I calculated the density and lattice parameter a of 6 crystals of space group I-42d that contain bismuth with PBEsol in the unnamed code, and the results are in the table below. I added the mean atomic mass for comparison. It comes from the formula, not from the calculations.

| crystal | mean atomic mass (u) | density (g/cm³) | a (Å) |
|---|---|---|---|
| CuBiS2 | 84.2 | 5.9 | 5.82 |
| ZnSiBi2 | 127.9 | 7.0 | 6.25 |
| AlGaBi2 | 128.7 | 6.7 | 6.34 |
| In2BiAs | 128.4 | 6.5 | 6.41 |
| CdSiBi2 | 139.6 | 7.0 | 6.53 |
| MgGeBi2 | 128.7 | 6.3 | 6.62 |

On the whole, the lattice parameter a tends to be larger where the mean atomic mass is higher. Compare AlGaBi2 and In2BiAs: the mean atomic mass is higher for AlGaBi2 (128.7 u, against 128.4 u), but the lattice parameter a is smaller (6.34 Å, against 6.41 Å). The smallest lattice parameter a belongs to CuBiS2, at 5.82 Å. The largest belongs to MgGeBi2, at 6.62 Å.